Distance to the site's neighbours and maximum gap near the Fermi level for point defects in crystals that contain germanium: calculated values

For 13 point defects in crystals that contain germanium, we calculated distance to the site's neighbours and maximum gap near the Fermi level with PBE as implemented in the unnamed code, and the results are collected below.

```
crystal,crystal structure,defect,mean distance to neighbours (Å),max. gap near the Fermi level (eV)
SiGeSn2O8,Cmm2,"Ga-doped, cell of 48 atoms",2.0065,1.38
MgGeP2,Pna2_1,"Si-doped, cell of 32 atoms",2.2732,1.41
GeS,–,"6.25% Sb, sheet",2.8256,1.04
Si3Ge3N8,Cc,"C-doped, cell of 28 atoms",1.8817,2.17
AlGaGeO5,Pc,"Cd-doped, cell of 32 atoms",2.2326,2.37
Ge4Te3S,Cm,"Sb-doped, cell of 32 atoms",2.7924,0.32
SiGe,zinc blende,"P-doped, cell of 32 atoms",2.3607,0.56
Si5GeN8,I-4,"Al-doped, cell of 56 atoms",1.8875,3.32
BaSr2MgGe2O8,P-3m1,"N-doped, cell of 28 atoms",1.8079,2.75
SiGeO4,P2_1/c,"Bi-doped, cell of 48 atoms",2.1463,1.29
Si3Ge5,P3m1,"As-doped, cell of 72 atoms",2.5015,0.22
Ge4SeS3,Cm,"Ga-doped, cell of 32 atoms",2.8498,0.50
Sc2ZnGeO6,R3,16.7% F,2.3113,1.78
```

For most of these crystals, a larger maximum gap near the Fermi level goes along with a smaller distance to the site's neighbours. The tendency does not hold for Sc2ZnGeO6 with 16.7% F compared with Bi-doped SiGeO4. Although the maximum gap near the Fermi level of Sc2ZnGeO6 with 16.7% F is larger, at 1.78 eV against 1.29 eV, its distance to the site's neighbours of 2.3113 Å is larger than the 2.1463 Å of Bi-doped SiGeO4. Taking the 3 crystals that contain sulfur on their own gives a mean distance to the site's neighbours of 2.8226 Å, against 2.1409 Å for the others.